The densities of states near the Fermi level of crystals that contain tantalum

In the following table I have gathered the densities of states near the Fermi level of 10 crystals that contain tantalum, which were obtained from PW91 calculations carried out in SIESTA. Before these calculations, the structures of the crystals had been relaxed with a different method, PBE. The mean atomic mass is included for comparison, and it is obtained from the chemical formula rather than from the calculations.

| crystal | structure | mean atomic mass (u) | DOS within 0.2 eV of the Fermi level (states/eV per atom) |
|---|---|---|---|
| TaNb2C3 | Immm | 67.1 | 0.338 |
| TiTaO4 | I-4m2 | 48.8 | 0.681 |
| TaMoN2 | P-6m2 | 76.2 | 0.465 |
| TaNb2Ru3 | P4/mmm | 111.7 | 1.031 |
| TaMoAs3 | C2/m | 100.3 | 0.427 |
| HfTaSiC | P4/mmm | 99.9 | 0.394 |
| TaNb2CO2 | Cm | 68.5 | 0.511 |
| TaPb2BiO6 | P4/mmm | 90.0 | 0.149 |
| TaVMoC2 | R3m | 70.4 | 0.652 |
| TaPb2SbO6 | P4/mmm | 81.3 | 0.179 |

The density of states near the Fermi level ranges from 0.149 states/eV per atom for TaPb2BiO6, which has the lowest density of states near the Fermi level, up to 1.031 states/eV per atom for TaNb2Ru3, which has the highest density of states near the Fermi level. Knowing the density of states near the Fermi level of a crystal in this table does not give a clear indication of its mean atomic mass.